This table collects calculated net spin moments per atom for 7 crystals of two elements. The calculations used PW91 and were carried out in GPAW 26.7.0. All structures had previously been relaxed with PBEsol. The column for mean atomic mass is derived from the formula of each crystal and involves no calculation.

| crystal | net moment per atom (μB) | mean atomic mass (u) |
|---|---|---|
| Fe3Ag (Cu3Au type) | 1.9 | 68.85 |
| Ti3Ru5 (Im-3m) | 0.2 | 81.12 |
| CoRh (NiAs type) | 1.1 | 80.92 |
| Be2Fe (P6_3/mmc) | 0.6 | 24.62 |
| BeCo (CsCl type) | 0.1 | 33.97 |
| MoO2 (fluorite) | 0.7 | 42.65 |
| TaCo3 (I4/mmm) | 0.5 | 89.44 |

At 1.9 μB, the net spin moment per atom of Fe3Ag is the largest in the set. The net spin moment per atom of BeCo, 0.1 μB, is the smallest. Knowing the mean atomic mass of a crystal here says little about its net spin moment per atom. Ti3Ru5 and CoRh have nearly the same mean atomic mass (81.12 u and 80.92 u) but clearly different net spin moment per atom (0.2 μB and 1.1 μB).